# Crystals of two elements: volume per atom, density of states near the Fermi level and density

For 8 crystals of two elements, the table gives volume per atom, density of states near the Fermi level and density as calculated with PBEsol in VASP 6.6.1. The mean atomic mass follows directly from each formula.

| crystal | volume per atom (Å³) | mean atomic mass (u) | DOS within 0.2 eV of the Fermi level (states/eV per atom) | density (g/cm³) |
|---|---|---|---|---|
| Hg4Pt (Im-3m) | 24.358 | 199.5 | 0.20 | 13.6 |
| Pt2B (Pnnm) | 12.876 | 133.7 | 0.25 | 17.2 |
| Cu4Ag5 (I4/mmm) | 14.403 | 88.2 | 0.28 | 10.2 |
| ZnAl3 (Cu3Au type) | 15.785 | 36.6 | 0.36 | 3.8 |
| AuSn (P4/mmm) | 21.139 | 157.8 | 0.44 | 12.4 |
| WMo3 (R-3m) | 15.451 | 117.9 | 0.57 | 12.7 |
| LaCu2 (P6/mmm) | 19.775 | 88.7 | 0.61 | 7.4 |
| AlMo3 (Fm-3m) | 15.084 | 78.7 | 0.82 | 8.7 |

The density ranges from 3.8 g/cm³ for ZnAl3 to 17.2 g/cm³ for Pt2B. Density and mean atomic mass tend to rise together, with a higher density mostly paired with a higher mean atomic mass. Against this tendency, Pt2B has a higher density than Hg4Pt (17.2 g/cm³ against 13.6 g/cm³) and yet a lower mean atomic mass (133.7 u against 199.5 u). Density equals mean atomic mass divided by volume per atom. The atoms of Hg4Pt are heavier than those of Pt2B, but the volume per atom is larger still (24.358 Å³ against 12.876 Å³), so Hg4Pt is less dense.